Table of ionisation energy and band gap: films with (110) faces

The ionisation energy and band gap of 6 films with (110) faces were computed with VASP, using PBEsol, and are shown in the following table.

| crystal | crystal structure | film | ionisation energy (eV) | band gap (eV) |
|---|---|---|---|---|
| LiI(110) | rock salt | 6.3 Å | 5.486 | 3.24 |
| AlN(110) | – | 11 Å, Al at the surface | 5.624 | 2.56 |
| GaN(110) | – | 11 Å, Ga at the surface | 5.817 | 1.55 |
| SiGe(110) | zinc blende | 7.8 Å, H-capped | 4.539 | 1.14 |
| Ge(110) | diamond | 8.0 Å, H-capped | 4.415 | 0.88 |
| Sn(110) | Ia-3 | 8.4 Å, H-capped | 4.465 | 0.15 |

Of the crystals in the table, LiI(110) has the largest band gap (3.24 eV) and Sn(110) the smallest (0.15 eV). As a rule, the band gap is larger where the ionisation energy is higher, though the rule is not strict. Compare GaN(110) with LiI(110). The ionisation energy of GaN(110) is higher (5.817 eV against 5.486 eV), while its band gap is smaller (1.55 eV against 3.24 eV), contrary to the tendency.